# Computed band gap and formation energy of crystals of space group Fm-3m

The table below lists the band gap and formation energy of 8 crystals of space group Fm-3m. All values were calculated with r2SCAN in VASP 6.6.1.

| crystal | band gap (eV) | formation energy (eV/atom) |
|---|---|---|
| In3W | 0.00 | 0.93 |
| NaAu3 | 0.00 | -0.17 |
| Pd3Sn | 0.00 | -0.45 |
| Ca6Ge2SO | 0.37 | -1.40 |
| CaPb2TeO6 | 3.06 | -1.76 |
| ZrSnPb2O6 | 3.03 | -2.17 |
| MgV2O6 | 0.22 | -2.32 |
| Cs2LiYCl6 | 5.49 | -2.46 |

When the crystals were compared, those with a larger band gap mostly had a lower formation energy. The trend was broken by CaPb2TeO6 and MgV2O6: although the band gap of CaPb2TeO6 (3.06 eV) was larger than that of MgV2O6 (0.22 eV), its formation energy (-1.76 eV/atom) was higher than that of MgV2O6 (-2.32 eV/atom). In3W came out with the highest formation energy, 0.93 eV/atom, and Cs2LiYCl6 with the lowest formation energy, -2.46 eV/atom.